Calculated maximum atomic spin moment and substitution energy for silicon-doped crystals

Using the unnamed code with r2SCAN+rVV10, we computed the maximum atomic spin moment and substitution energy of 7 silicon-doped crystals. The results are listed in the table.

```
crystal    crystal structure                      defect  max. spin moment of an atom (μB)  substitution energy (eV)
Fe                       bcc  Si-doped, cell of 32 atoms                              2.78                     -1.19
AlFeCo2              Heusler  Si-doped, cell of 32 atoms                              2.97                     -0.47
CdGeP2                 I-42d  Si-doped, cell of 32 atoms                              0.24                      1.56
TaGaCd2P4               Pmm2  Si-doped, cell of 32 atoms                              0.14                      2.25
LiNbO3                   R3c  Si-doped, cell of 40 atoms                              0.27                      2.71
BaO2                  I4/mmm  Si-doped, cell of 24 atoms                              0.18                      4.34
BN                     P-6m2  Si-doped, cell of 48 atoms                              0.13                      8.73
```

Si-doped AlFeCo2 had the largest maximum atomic spin moment of all the crystals, 2.97 μB, whereas the maximum atomic spin moment of Si-doped BN was the smallest, 0.13 μB. Crystals with a larger maximum atomic spin moment tended to have a lower substitution energy. This did not hold for Si-doped AlFeCo2 and Si-doped Fe. The maximum atomic spin moment of Si-doped AlFeCo2 was larger, 2.97 μB against 2.78 μB, yet its substitution energy was higher, -0.47 eV against -1.19 eV.